## Computed formation energy, density of states at the Fermi level and mean nearest-neighbour distance of crystals of space group P4/mmm

Each row of the table is one of 7 crystals of space group P4/mmm. The columns hold formation energy, density of states at the Fermi level and mean nearest-neighbour distance, and these were computed in the unnamed code with PBEsol. These results come from calculations alone. They do not show that all of the crystals can be made, and some have only ever existed on paper.

| crystal | formation energy (eV/atom) | DOS at the Fermi level (states/eV per atom) | mean nearest-neighbour distance (Å) |
|---|---|---|---|
| Ca2TiMoO6 | -2.81 | 0.24 | 2.0702 |
| HfRu2PbO6 | -1.23 | 0.63 | 2.0874 |
| VPb2AsO6 | -1.49 | 0.24 | 2.1004 |
| Pb2BiAsO6 | -0.98 | 0.18 | 2.1664 |
| SrZr3O6 | -2.75 | 0.57 | 2.1997 |
| ZrWC2 | -0.38 | 0.36 | 2.2245 |
| Zn2AgAu | -0.15 | 0.23 | 2.7106 |

For most crystals here, the formation energy and the mean nearest-neighbour distance change in the same direction. A higher formation energy usually comes with a larger mean nearest-neighbour distance. The tendency does not hold everywhere. Take HfRu2PbO6 and SrZr3O6. The formation energy of HfRu2PbO6 is -1.23 eV/atom and that of SrZr3O6 is -2.75 eV/atom, so HfRu2PbO6 has the higher formation energy. Even so, the mean nearest-neighbour distance of HfRu2PbO6 is smaller than that of SrZr3O6, 2.0874 Å compared with 2.1997 Å. For the formation energy, the two ends of the range are Zn2AgAu and Ca2TiMoO6. Zn2AgAu sits at the top with -0.15 eV/atom, and Ca2TiMoO6 sits at the bottom with -2.81 eV/atom.